### Crystals that contain sulfur: Young's modulus, transverse speed of sound and band gap

Calculated values of the Young's modulus, transverse speed of sound and band gap are reported here for 9 crystals that contain sulfur. All calculations used r2SCAN as implemented in the unnamed plane-wave code.

| crystal | structure | Young's modulus (GPa) | transverse speed of sound (km/s) | band gap (eV) |
|---|---|---|---|---|
| Pb4SeS3 | Pm-3m | 78 | 2.013 | 0.6 |
| Mg6Se5S | R3 | 48 | 2.406 | 3.4 |
| ZrSn3S8 | R-3m | 67 | 2.576 | 1.0 |
| FeS2 | Pnnm | 316 | 5.259 | 1.3 |
| Zn3CdSeS3 | Amm2 | 72 | 2.431 | 1.6 |
| Hg4Se3S | Cm | 37 | 1.312 | 0.0 |
| CuS | zinc blende | 50 | 1.968 | 0.0 |
| Lu3PbS4 | Pm-3m | 110 | 2.241 | 0.0 |
| Eu3Te2S | P-3m1 | 70 | 2.112 | 0.0 |

Crystals with a larger band gap tend to have a higher transverse speed of sound as well. The tendency does not hold for Pb4SeS3 and Lu3PbS4. Although Pb4SeS3 has a larger band gap (0.6 eV, against 0.0 eV for Lu3PbS4), its transverse speed of sound of 2.013 km/s is lower than the 2.241 km/s of Lu3PbS4.